## Phonon-limited resistivity at 300 K, elastic constant C44 and Debye temperature of crystals that contain indium

For 7 crystals that contain indium we calculated the phonon-limited resistivity at 300 K, elastic constant C44 and Debye temperature with r2SCAN, using the unnamed code. The results are collected in the table below.

| crystal | structure | resistivity from phonons at 300 K (μΩ cm) | C44 (GPa) | elastic Debye temperature (K) |
|---|---|---|---|---|
| InCuAg | half-Heusler | 5.4 | 13.14 | 162.11 |
| InAg2Au | P-6m2 | 8.2 | 27.78 | 171.26 |
| InAuPd2 | P-3m1 | 9.9 | 53.53 | 182.83 |
| LaIn3 | Cu3Au type | 17.6 | 32.34 | 224.48 |
| InPt3 | Cu3Au type | 21.4 | 88.84 | 262.51 |
| La3InN | Pm-3m | 40.8 | 43.47 | 285.80 |
| Mg3InC | Pm-3m | 10.0 | 44.36 | 430.12 |

The highest phonon-limited resistivity at 300 K in the table is that of La3InN (40.8 μΩ cm), and the lowest is that of InCuAg (5.4 μΩ cm). A higher Debye temperature is, on the whole, accompanied by a higher phonon-limited resistivity at 300 K. This tendency is not without exceptions. Mg3InC has a higher Debye temperature than InPt3 (430.12 K against 262.51 K), yet its phonon-limited resistivity at 300 K is lower (10.0 μΩ cm against 21.4 μΩ cm).